Computed minimum direct gap and maximum zone-centre phonon frequency without LO shift of crystals that contain fluorine

The table below lists the minimum direct gap and maximum zone-centre phonon frequency without LO shift of 11 crystals that contain fluorine. All values were calculated with PBE+D3(BJ) in VASP 6.6.1.

\begin{tabular}{lrrr}
\hline
crystal & structure & minimum direct gap (eV) & max. phonon at Γ, no LO shift (cm⁻¹) \\
\hline
KNaF2 & R-3m & 6.1 & 289.3 \\
SrBiS2F & P4/nmm & 0.9 & 371.4 \\
BiF5 & I4/m & 2.2 & 559.5 \\
SbOF & P2\_1/c & 3.0 & 571.8 \\
LiSbNF & R3m & 2.2 & 544.4 \\
CsNaF2 & R-3m & 5.6 & 266.5 \\
MoAsF & R3m & 1.3 & 435.2 \\
LiAsNF & R3m & 2.4 & 613.8 \\
AsF5 & I4/m & 3.8 & 733.1 \\
LuAgPF & R3m & 0.7 & 301.3 \\
TiBr2F2 & Cmmm & 0.7 & 420.5 \\
\hline
\end{tabular}

In this table the minimum direct gap and the maximum zone-centre phonon frequency without LO shift show no clear relation to each other.

Calculations of this kind do not show whether all of these crystals can be made. Some of them exist only on paper.